**Calculated longitudinal speed of sound, Poisson's ratio and formation energy of crystals that contain oxygen**

This section reports the longitudinal speed of sound, Poisson's ratio and formation energy of 8 crystals that contain oxygen. The values were calculated with SIESTA 5.4.2, using WC.

```
crystal             longitudinal speed of sound (km/s)  Poisson's ratio  formation energy (eV/atom)
ZrO2 (P4_2/nmc)                                  7.212             0.31                     -3.7049
KLaTi2O6 (Fm-3m)                                 8.223             0.25                     -3.3088
BaTi2SnO6 (Amm2)                                 5.478             0.24                     -2.8862
Zr2N2O (I4/mmm)                                  6.955             0.39                     -2.3769
BaLi2O2 (I4_1/amd)                               5.228             0.30                     -2.0895
Mg3SeO2 (P-3m1)                                  6.660             0.30                     -2.0235
Li2PbO2 (C2/c)                                   3.164             0.37                     -1.4939
ZnCd3O4 (P-43m)                                  4.697             0.43                     -1.1713
```

An inverse relation between longitudinal speed of sound and formation energy is observed: a higher longitudinal speed of sound mostly goes with a lower formation energy. Compare KLaTi2O6 and ZrO2: the longitudinal speed of sound is higher for KLaTi2O6 (8.223 km/s against 7.212 km/s), whereas the formation energy of KLaTi2O6 is higher (-3.3088 eV/atom against -3.7049 eV/atom). This does not follow the tendency. Of the crystals listed, ZnCd3O4 has the highest formation energy, -1.1713 eV/atom, and ZrO2 has the lowest formation energy, -3.7049 eV/atom.